Mean nearest-neighbour distance and surface energy in a set of films with (111) faces

We calculated the mean nearest-neighbour distance and surface energy of 9 films with (111) faces with PET-OMat-S, using UPET. The table shows the results.

```
crystal     crystal structure    film  mean nearest-neighbour distance (Å)  surface energy (J/m²)
La3In(111)         Cu3Au type   5.9 Å                                3.357                    0.6
TiAl3(111)         Cu3Au type   6.8 Å                                2.755                    1.1
FePd3(111)         Cu3Au type   6.6 Å                                2.684                    1.5
Ag2Ru(111)       antifluorite  10.8 Å                                2.660                    0.8
Cu3Pd(111)         Cu3Au type   4.3 Å                                2.570                    1.4
GaNi3(111)         Cu3Au type   6.2 Å                                2.487                    1.6
Ni(111)                   fcc  12.2 Å                                2.465                    2.0
Co(111)                   fcc   6.1 Å                                2.460                    2.1
CoSi2(111)           fluorite  18.6 Å                                2.311                    1.3
```

The mean nearest-neighbour distance and the surface energy tend to move in opposite directions: a larger mean nearest-neighbour distance usually goes with a lower surface energy. The tendency does not hold for GaNi3(111) and CoSi2(111). Although the mean nearest-neighbour distance of GaNi3(111) is larger (2.487 Å against 2.311 Å), its surface energy is higher (1.6 J/m² against 1.3 J/m²). Among these crystals, the mean nearest-neighbour distance is largest for La3In(111) (3.357 Å) and smallest for CoSi2(111) (2.311 Å). The mean nearest-neighbour distance is almost equal for FePd3(111) and Ag2Ru(111), at 2.684 Å and 2.660 Å, while the surface energy differs clearly, at 1.5 J/m² and 0.8 J/m².